# Effective electron mass, effective hole mass and band gap across crystals that contain aluminium

Here are 13 crystals that contain aluminium with their effective electron mass, effective hole mass and band gap. The values come from optB86b-vdW calculations run in VASP 6.6.1. The crystal structures were relaxed with r2SCAN beforehand.

```
crystal      structure  electron mass (mₑ)  hole mass (mₑ)  band gap (eV)
Al3In2As3P2        R3m               0.089             0.2           0.90
Sc3AlN4             Pm               0.575             0.4           0.99
Ga3AlN4             Pm               0.214             0.6           2.45
ScAlN2              Cm               0.359             0.5           0.78
Al2BAsP2         I-4m2               0.335             0.3           0.76
ZnAlGaSe4          I-4               0.163             0.4           1.93
YScAl2O6          Imm2               1.423             1.2           3.82
MgAl2SnO6          R32               0.328             0.7           1.73
Y3AlN4              Pm               0.343             0.8           1.80
AlIn2As2P         Imm2               0.047             0.1           0.50
Sc3Al2InN6          Cm               0.546             0.6           1.26
ScAlO3            Imma               1.609             1.3           3.49
AlIn3N4             Pm               0.073             0.2           0.39
```

The band gap runs from 0.39 eV for AlIn3N4 up to 3.82 eV for YScAl2O6. Effective hole mass and band gap tend to move together here. The crystals with a larger effective hole mass mostly show a larger band gap. This does not hold for Sc3Al2InN6 and ZnAlGaSe4, though: the effective hole mass of Sc3Al2InN6 is larger (0.6 mₑ compared with 0.4 mₑ), yet its band gap is smaller than that of ZnAlGaSe4 (1.26 eV compared with 1.93 eV). 3 of the crystals contain oxygen. Their band gap averages 3.01 eV, while the others come to 1.18 eV.